## Band gap, mean nearest-neighbour distance, surface energy and ionisation energy of films that contain gallium

Calculated band gap, mean nearest-neighbour distance, surface energy and ionisation energy for 11 films that contain gallium. Method r2SCAN+rVV10, program unnamed.

| crystal | crystal structure | film | band gap (eV) | mean nearest-neighbour distance (Å) | surface energy (J/m²) | ionisation energy (eV) |
|---|---|---|---|---|---|---|
| GaInAs2(11-20) | P3m1 | 10.4 Å | 1.3 | 2.498 | 0.612 | 5.3 |
| SrAlGaSe4(101) | P4/nbm | 7.2 Å | 2.4 | 2.434 | 0.738 | 5.9 |
| GaAg2BS4(100) | I-4 | 8.2 Å | 2.0 | 2.094 | 0.817 | 6.0 |
| AlGaIn3P5(010) | Cm | 8.1 Å | 1.6 | 2.400 | 0.908 | 5.6 |
| Ga3As2P(100) | I-4m2 | 6.0 Å | 0.5 | 2.390 | 0.953 | 5.3 |
| Al3GaP2N2(11-20) | P3m1 | 5.2 Å | 1.6 | 2.024 | 0.971 | 5.6 |
| Al4GaP5(100) | Imm2 | 7.8 Å | 1.7 | 2.328 | 1.134 | 5.9 |
| InGaZnO4(11-20) | R3m | 5.0 Å | 1.5 | 1.929 | 1.536 | 6.0 |
| TaGaO4(010) | P2/c | 11.2 Å | 3.7 | 1.893 | 1.694 | 7.9 |
| Na2GaCoO4(010) | C2/m | 7.3 Å | 0.6 | 1.986 | 1.940 | 3.8 |
| Y2ScGaN4(11-20) | R3m | 6.6 Å | 1.5 | 2.079 | 2.100 | 3.5 |

Where the surface energy is higher, the mean nearest-neighbour distance is mostly smaller. Y2ScGaN4(11-20) and InGaZnO4(11-20) go against the trend. Surface energy: 2.100 J/m² and 1.536 J/m². Mean nearest-neighbour distance: 2.079 Å and 1.929 Å, so the mean nearest-neighbour distance of Y2ScGaN4(11-20) is larger. Ga3As2P(100) and GaAg2BS4(100) also go against the trend: Ga3As2P(100) has the higher surface energy (0.953 J/m² vs. 0.817 J/m²), but its mean nearest-neighbour distance is larger (2.390 Å vs. 2.094 Å). 3 crystals contain oxygen. Their mean surface energy is 1.723 J/m², against 1.029 J/m² for the rest.